With PBE in VASP, the defect formation energy, outward shift of the neighbours and maximum shift of a host atom were calculated for 11 point defects in crystals that contain silicon. The table collects the results.

```
crystal   crystal structure                                                       defect  defect formation energy (eV)  mean outward shift of neighbours (Å)  max. shift of a host atom (Å)
Si13Ge                  R3m           Ge-on-Si antisite (site 7 of 13), cell of 42 atoms                           0.0                                  0.04                           0.04
SiGe                 Pmc2_1  Ge-on-Si antisite (next to 3 Ge and 1 Si), cell of 24 atoms                           0.0                                  0.04                           0.05
LiYAlSi2               Imm2                                 Li vacancy, cell of 34 atoms                           1.6                                 -0.01                           0.08
VNiSi          half-Heusler                          Ni-on-Si antisite, cell of 24 atoms                           0.8                                  0.10                           0.10
W3MoSi8                Immm                   Si vacancy (site 2 of 3), cell of 35 atoms                           2.5                                 -0.03                           0.15
Si3Ge3N8                P-6                                 Si vacancy, cell of 27 atoms                          11.2                                  0.12                           0.25
Si5GeC6                P3m1                           C-on-Ge antisite, cell of 48 atoms                           2.1                                 -0.27                           0.29
TiSiO4                F-43m                                  O vacancy, cell of 23 atoms                           5.6                                 -0.22                           0.30
SiO2                 Pna2_1                    O vacancy (site 2 of 2), cell of 23 atoms                           0.9                                 -0.31                           0.58
Si3Sn                 P-4m2                                 Sn vacancy, cell of 31 atoms                           2.8                                 -0.41                           0.64
SiGeSn2                 R3m         Sn vacancy (next to 1 Si and 3 Sn), cell of 27 atoms                           0.4                                 -0.54                           0.66
```

The largest maximum shift of a host atom in the table belongs to the Sn vacancy in SiGeSn2, at 0.66 Å, and the smallest to the Ge-on-Si antisite in Si13Ge, at 0.04 Å. Sorting by maximum shift of a host atom brings out a trend: the outward shift of the neighbours is mostly smaller where the maximum shift of a host atom is larger, even if not in every case. For the Si vacancy in Si3Ge3N8 and the Li vacancy in LiYAlSi2 the tendency is reversed: maximum shift of a host atom 0.25 Å against 0.08 Å, outward shift of the neighbours 0.12 Å against -0.01 Å, so the Si vacancy in Si3Ge3N8 has the larger maximum shift of a host atom but the larger outward shift of the neighbours.

Defect energies refer to atoms exchanged with the pure elements, and every defect is neutral.